Calculations with HSE06 in VASP 6.6.1 give the band gaps of the 14 crystals of space group P3m1 listed in the table below. All crystal structures were first relaxed with a different method, namely PBE, and then used in these calculations. Unlike the other columns, the mean atomic mass is not calculated but follows from the formula alone. These calculations do not tell us whether every crystal listed can be made. Some of them have so far existed only on paper.

```
crystal,band gap (eV),mean atomic mass (u)
GePbBi2,0.0,174.4
CuBiTe2,0.0,131.9
Hg2AsCl,0.0,127.9
Ga2InBiAs2,0.0,102.2
In3AsPN,0.0,77.4
BeCd3Se2S2,2.0,71.0
Zr2TiPb3O9,4.1,66.4
Si3Pb2C5,1.0,55.9
HfSn3O8,3.9,55.2
SrCeO3,3.4,55.1
NaNiCuS2,0.0,41.9
NaCuCl2,2.8,39.4
NaLiAl2S4,1.3,26.5
GaAl3N4,4.5,25.8
```

It is useful to split the table. The 3 crystals that contain oxygen average 3.8 eV in band gap, while the others average 1.1 eV. The mean atomic mass tends to run against the band gap. Crystals whose band gap is larger mostly show a lower mean atomic mass, though not in every case. Exceptions exist, and BeCd3Se2S2 and NaNiCuS2 provide one. Although BeCd3Se2S2 has the larger band gap of the two, 2.0 eV against 0.0 eV, its mean atomic mass of 71.0 u is higher than that of NaNiCuS2, 41.9 u.